This file covers 7 point defects in crystals that contain silicon. Their gap between filled and empty levels, outward shift of the neighbours and maximum atomic spin moment are results of calculations with PBE in Quantum ESPRESSO, not measured values.

| crystal | crystal structure | defect | gap between filled and empty levels (eV) | mean outward shift of neighbours (Å) | max. spin moment of an atom (μB) |
|---|---|---|---|---|---|
| Si3N4 | P6_3/m | N vacancy (site 2 of 2), cell of 27 atoms | 0.000 | -0.100 | 0.05 |
| SiC | I-4m2 | C vacancy, +1% biaxial strain in the (001) plane, cell of 31 atoms | 0.000 | -0.012 | 0.07 |
| Si5GeN8 | I-4 | N vacancy (next to 1 Ge and 2 Si), cell of 27 atoms | 0.301 | -0.084 | 0.07 |
| CdSiN2 | R3m | N vacancy (4-fold site), cell of 27 atoms | 0.000 | 0.015 | 0.09 |
| Si3Ge3N8 | R3 | N vacancy (next to 1 Ge and 2 Si), cell of 27 atoms | 0.355 | -0.042 | 0.09 |
| LaNbSi2O8 | I-4m2 | Nb-on-Si antisite (site 1 of 2), cell of 36 atoms | 0.035 | 0.168 | 0.18 |
| Si3GeSn2N8 | Pm | Sn vacancy (site 2 of 2), cell of 27 atoms | 0.133 | 0.079 | 0.55 |

Within the table, the outward shift of the neighbours is largest for the Nb-on-Si antisite in LaNbSi2O8, at 0.168 Å, and smallest for the N vacancy in Si3N4, at -0.100 Å. As a tendency, the maximum atomic spin moment is larger for crystals whose outward shift of the neighbours is larger. The C vacancy in SiC and the N vacancy in Si3Ge3N8 run against the tendency: with an outward shift of the neighbours of -0.012 Å against -0.042 Å, the C vacancy in SiC has the larger outward shift of the neighbours, whereas its maximum atomic spin moment, 0.07 μB against 0.09 μB, is smaller.